We calculate the mean nearest-neighbour distance and formation energy of 14 crystals of space group C2/m with LDA, using SIESTA, and collect the values in the table below.

| crystal | mean nearest-neighbour distance (Å) | formation energy (eV/atom) |
|---|---|---|
| TaAlO4 | 1.852 | −3.3533 |
| Si3GeO8 | 1.773 | −2.8369 |
| TiTaNbN3 | 2.127 | −1.8931 |
| MgHgPd2O4 | 1.946 | −1.0492 |
| Ta3Nb4N7 | 2.156 | −1.6026 |
| Sb4Te5Se | 3.013 | −0.1571 |
| YSc3In2P3N3 | 2.200 | −1.0707 |
| Sc2AlAg3O6 | 1.975 | −2.5616 |
| ZrHf2S6 | 2.514 | −1.7887 |
| NbWSi4 | 2.619 | −0.5045 |
| Hf3SiSe8 | 2.548 | −0.9467 |
| Ge5TeSe4 | 2.782 | −0.2431 |
| Hf3CN2 | 2.241 | −2.0196 |
| HfNb3O8 | 2.023 | −3.2845 |

The formation energy ranges from −3.3533 eV/atom for TaAlO4 to −0.1571 eV/atom for Sb4Te5Se. On the whole, the mean nearest-neighbour distance rises with the formation energy, with some exceptions. An exception is MgHgPd2O4: its formation energy of −1.0492 eV/atom is higher than that of Hf3CN2 (−2.0196 eV/atom), while its mean nearest-neighbour distance of 1.946 Å is smaller than that of Hf3CN2 (2.241 Å). For the crystals that contain selenium, 3 in number, the mean formation energy is −0.4490 eV/atom, while the remaining crystals average −1.9968 eV/atom. Not every crystal here is known to exist outside of calculations, and this kind of calculation cannot settle whether it can be made.